**Results: change in volume per atom and maximum atomic spin moment of point defects in crystals that contain tin**

In the table, 7 point defects in crystals that contain tin are listed together with their change in volume per atom and maximum atomic spin moment, obtained from r2SCAN+D3(BJ) calculations performed in VASP.

| crystal | crystal structure | defect | change in volume (%) | max. spin moment of an atom (μB) |
|---|---|---|---|---|
| SnS2 | CdI2 type | Bi-doped, cell of 27 atoms | 1.43 | 0.1 |
| Sn3Se4S2 | P-3m1 | P-doped, cell of 36 atoms | -0.78 | 0.3 |
| SnSeS | P2_1/m | P-doped, cell of 24 atoms | -1.68 | 0.3 |
| GeSnSe3S | P3m1 | P-doped, cell of 24 atoms | -0.97 | 0.3 |
| TiSnS4 | P-3m1 | V-doped, cell of 24 atoms | -0.84 | 1.2 |
| HfSnSe4 | P-3m1 | V-doped, cell of 36 atoms | -1.64 | 1.3 |
| VSnSe2S2 | P-3m1 | Sb-doped, cell of 24 atoms | 0.38 | 1.4 |

Of the crystals listed, Sb-doped VSnSe2S2 has the largest maximum atomic spin moment, 1.4 μB, and Bi-doped SnS2 has the smallest maximum atomic spin moment, 0.1 μB. When the change in volume per atom is compared with the maximum atomic spin moment across the table, no systematic trend emerges.